The table lists the calculated band gaps of 15 crystals of two elements, obtained with r2SCAN+SOC in the unnamed code. The mean atomic mass is not computed but derived from the chemical formula.

| crystal | structure | mean atomic mass (u) | band gap (eV) |
|---|---|---|---|
| Sb2Te3 | tetradymite | 125 | 0.13 |
| MgTe | rock salt | 76 | 0.72 |
| TaS2 | P6_3/mmc | 82 | 0.00 |
| Ta3N5 | Cmcm | 77 | 1.56 |
| AlSb | zinc blende | 74 | 1.30 |
| SbAs | R3m | 98 | 0.00 |
| CaSb2 | P2_1/m | 95 | 0.00 |
| TiAs | NiAs type | 61 | 0.00 |
| WS2 | P6_3/mmc | 83 | 1.20 |
| TeO2 | P4_12_12 | 53 | 3.40 |
| TlI | CsCl type | 166 | 1.08 |
| Li2Te | antifluorite | 47 | 2.68 |
| NiBr2 | R-3m | 73 | 1.61 |
| LiI | rock salt | 67 | 4.66 |
| Na2Te | antifluorite | 58 | 2.44 |

A higher mean atomic mass mostly goes with a smaller band gap. WS2 runs against this tendency: its mean atomic mass is higher than that of TiAs (83 u vs. 61 u), but its band gap is larger (1.20 eV vs. 0.00 eV).